To get a feel for how such data can be read, we start from a table of 10 point defects in crystals that contain manganese. Their substitution energy, distance to the site's neighbours and change in volume per atom were calculated with PET-OMat-S in UPET.

```
crystal   crystal structure                      defect  substitution energy (eV)  mean distance to neighbours (Å)  change in volume (%)
MnNiSb         half-Heusler  Pd-doped, cell of 24 atoms                     -0.08                            2.654                  2.15
MnRu2Sb             Heusler  Sc-doped, cell of 32 atoms                     -1.83                            2.745                  0.83
MnPd              CsCl type  Pt-doped, cell of 32 atoms                     -0.23                            2.783                 -0.04
MnAl                 P4/mmm  Co-doped, cell of 32 atoms                     -0.12                            2.644                 -0.67
MnCoTe         half-Heusler  Ni-doped, cell of 24 atoms                     -0.04                            2.577                  0.88
KMn2As2              I4/mmm  Al-doped, cell of 25 atoms                      0.10                            2.503                  0.44
MnNi              CsCl type  Ag-doped, cell of 32 atoms                      1.35                            2.619                  2.17
MnGa2Se4                I-4  Cr-doped, cell of 35 atoms                      0.75                            2.515                  0.02
MnZn              CsCl type  Au-doped, cell of 32 atoms                      0.05                            2.704                  2.22
MnNiP                 P-62m   C-doped, cell of 27 atoms                      2.77                            2.364                 -1.74
```

In most cases, the crystal with the larger distance to the site's neighbours of a pair is also the one whose substitution energy is lower, so one property tends to fall as the other rises. Not every pair follows the trend, however. Ag-doped MnNi has a larger distance to the site's neighbours than Al-doped KMn2As2, with 2.619 Å compared with 2.503 Å, but its substitution energy of 1.35 eV is higher than the 0.10 eV of Al-doped KMn2As2. The tendency also fails for Au-doped MnZn compared with Co-doped MnAl. Here Au-doped MnZn is the crystal with the larger distance to the site's neighbours (2.704 Å versus 2.644 Å), and still its substitution energy is higher, since it comes to 0.05 eV, whereas Co-doped MnAl has -0.12 eV. Averaged over the 3 crystals that contain nickel, the substitution energy is 1.35 eV. For all the other crystals, the average is -0.19 eV. Reading down the column, we find that the substitution energy is highest for C-doped MnNiP, at 2.77 eV, and lowest for Sc-doped MnRu2Sb, at -1.83 eV.

The defects considered are neutral, and each energy is given for atoms that are exchanged with the pure elements.